## Crystals of three elements and their minimum direct gap and formation energy

For this table we took 11 crystals of three elements and ran PBE+D3(BJ) calculations in GPAW to get their minimum direct gap and formation energy. Mean atomic mass was taken straight from the formula rather than from the calculations.

```
crystal	structure	minimum direct gap (eV)	formation energy (eV/atom)	mean atomic mass (u)
InBiSe3	R3m	0.755	-0.4480	112.14
MgSnO2	Pmm2	1.479	-1.7918	43.75
MoTeSe	P6_3mc	1.293	-0.4660	100.84
ZnCdBr4	C2/m	3.026	-1.0426	82.90
Bi4Te3Se3	P2/m	0.150	-0.3015	145.56
Zn2AsBr	P2	0.503	-0.3604	71.40
TaIrS4	Pmn2_1	0.312	-0.9006	83.57
TiZnO3	C2/m	3.024	-2.2795	32.25
Mo4Te3Se5	Pm	0.854	-0.5208	96.79
TiSn4S10	P-3m1	0.595	-0.7084	56.22
KNbCl6	F-43m	2.051	-1.5936	43.09
```

The highest formation energy in the table belonged to Bi4Te3Se3 (-0.3015 eV/atom), and the lowest formation energy belonged to TiZnO3 (-2.2795 eV/atom). On the whole, mean atomic mass and formation energy moved together here. Where the mean atomic mass was higher, the formation energy was mostly higher. Take Mo4Te3Se5 and Zn2AsBr. Mo4Te3Se5 had a higher mean atomic mass (96.79 u vs. 71.40 u) but a lower formation energy (-0.5208 eV/atom vs. -0.3604 eV/atom), which went against the trend.